**Crystals of two elements, with calculated Fermi velocity and density of states near the Fermi level**

This table holds calculated Fermi velocity and density of states near the Fermi level for 17 crystals of two elements. The method was vdW-DF-cx, and the program VASP 6.6.1. Structural relaxation had been carried out earlier with PBE, not with the method of these calculations. Unlike the other columns, the mean atomic mass was not calculated but derived from the formula.

| crystal | mean Fermi velocity (×10⁵ m/s) | DOS within 0.2 eV of the Fermi level (states/eV per atom) | mean atomic mass (u) |
|---|---|---|---|
| ZnIn (Pmma) | 11.736 | 0.4 | 90.1 |
| Li3In (I4/mmm) | 7.777 | 0.4 | 33.9 |
| In2Pd (R3m) | 7.479 | 0.4 | 112.0 |
| MgZn (Pmma) | 9.790 | 0.3 | 44.8 |
| NbW2 (Fmmm) | 7.833 | 0.5 | 153.5 |
| TiW (Cmmm) | 3.994 | 1.4 | 115.9 |
| CuO (P4_2/mmc) | 2.922 | 0.6 | 39.8 |
| In2Ag (R3m) | 9.601 | 0.4 | 112.5 |
| In2Cu (R3m) | 10.409 | 0.4 | 97.7 |
| TiSi (Cmmm) | 4.285 | 0.6 | 38.0 |
| ZnCu (Pmma) | 11.775 | 0.3 | 64.5 |
| Ag3W (I4/mmm) | 2.175 | 1.0 | 126.9 |
| In2Au (R3m) | 10.584 | 0.4 | 142.2 |
| ZnPb (Pmma) | 10.622 | 0.4 | 136.3 |
| FeRu (CsCl type) | 3.642 | 1.4 | 78.5 |
| ZrHf (R-3m) | 4.443 | 1.5 | 134.9 |
| TiTa (Cmmm) | 3.470 | 1.8 | 114.4 |

As a tendency, the crystals whose density of states near the Fermi level is higher show a lower Fermi velocity. Compared with CuO, ZrHf has a higher density of states near the Fermi level, 1.5 states/eV per atom against 0.6 states/eV per atom. Its Fermi velocity, however, is higher: 4.443 ×10⁵ m/s against 2.922 ×10⁵ m/s. A mean Fermi velocity of 10.981 ×10⁵ m/s is found for the 4 crystals that contain zinc, and one of 6.047 ×10⁵ m/s for the others. Among these crystals the Fermi velocity is highest for ZnCu (11.775 ×10⁵ m/s) and lowest for Ag3W (2.175 ×10⁵ m/s). The series In2Cu 10.409 ×10⁵ m/s, In2Ag 9.601 ×10⁵ m/s, In2Au 10.584 ×10⁵ m/s replaces one element by the next heavier member of its group each time. The Fermi velocity does not change in one direction along it.